Below are the band gaps of 10 crystals that contain boron. They were calculated with LAK. The program was VASP 6.6.1. Before these calculations, the structures were relaxed with another method. That method was rev-vdW-DF2. Unlike the other columns, the mean atomic mass does not come from the calculations. It is read off the formula.

```
crystal         mean atomic mass (u)  band gap (eV)
BN (R3m)                          12            4.8
BN (Fmm2)                         12            4.1
AlB2N3 (C2/m)                     15            3.6
Al3B5N8 (Pmm2)                    15            3.5
AlB5N6 (Cm)                       14            3.3
InB5N6 (Cm)                       21            3.0
InB4Sb5 (R3m)                     77            0.0
BSbN2 (C2/m)                      40            0.0
B2SbN (P-3m1)                     39            0.0
AlBP2 (C2/m)                      25            0.0
```

In most cases, the crystal with the larger band gap has the lower mean atomic mass. AlB2N3 and AlB5N6 go against this tendency. The band gap of AlB2N3 is larger, at 3.6 eV against 3.3 eV. Yet its mean atomic mass is higher, at 15 u against 14 u. Of the crystals in the table, 3 contain antimony. For these, the band gap averages 0.0 eV. For the rest, it averages 3.2 eV.